Results for point defects in crystals that contain tantalum: distance to the site's neighbours, substitution energy and change in volume per atom

In the table, calculated values of the distance to the site's neighbours, substitution energy and change in volume per atom are given for 16 point defects in crystals that contain tantalum. The calculations were performed with UPET at the PET-OMat-S level.

```
crystal     crystal structure                      defect  mean distance to neighbours (Å)  substitution energy (eV)  change in volume (%)
Ta2NbN3                   P-6  Pb-doped, cell of 36 atoms                           2.4144                     6.622                  2.90
TaMoN2                    P-6  In-doped, cell of 36 atoms                           2.2723                     2.686                  1.46
TaAlRu2                P4/mmm  Sn-doped, cell of 32 atoms                           2.7231                     1.696                  1.44
TiTaRe2               Heusler  Nb-doped, cell of 32 atoms                           2.7533                     0.253                  0.55
TaCo3              Cu3Au type  Ni-doped, cell of 32 atoms                           2.5789                    -0.178                  0.13
Ta3Au                   Pm-3n  Nb-doped, cell of 32 atoms                           3.0447                    -0.069                  0.02
TaAl3                  I4/mmm  Ti-doped, cell of 36 atoms                           2.8170                    -0.341                 -0.12
Ta2AlC               P6_3/mmc  Ge-doped, cell of 32 atoms                           2.9769                     0.229                 -0.22
TaC                 rock salt  Ir-doped, cell of 32 atoms                           2.2248                     4.140                 -0.27
TaRe                     Cmmm  Mn-doped, cell of 32 atoms                           2.7625                     0.434                 -0.48
Zr2Ta5C7                 C2/m   W-doped, cell of 28 atoms                           2.2551                     1.754                 -0.52
Ti6TaVC4                   Cm   W-doped, cell of 24 atoms                           2.0939                     0.661                 -0.64
TiTaW2Mo4                R-3m  Mn-doped, cell of 32 atoms                           2.7088                     0.969                 -0.74
TaNb3As2P2                 Cm  Mo-doped, cell of 24 atoms                           2.5548                     0.947                 -0.82
TaNb2P3                 P-6m2  Mn-doped, cell of 24 atoms                           2.4956                     1.775                 -1.54
HfTaCN                     Cm  Mo-doped, cell of 24 atoms                           2.2173                     2.031                 -1.76
```

The substitution energy and the distance to the site's neighbours are found to change in opposite directions in most cases. Pb-doped Ta2NbN3 goes against this: its substitution energy is higher than that of W-doped Ti6TaVC4 (6.622 eV against 0.661 eV), yet its distance to the site's neighbours is larger (2.4144 Å against 2.0939 Å).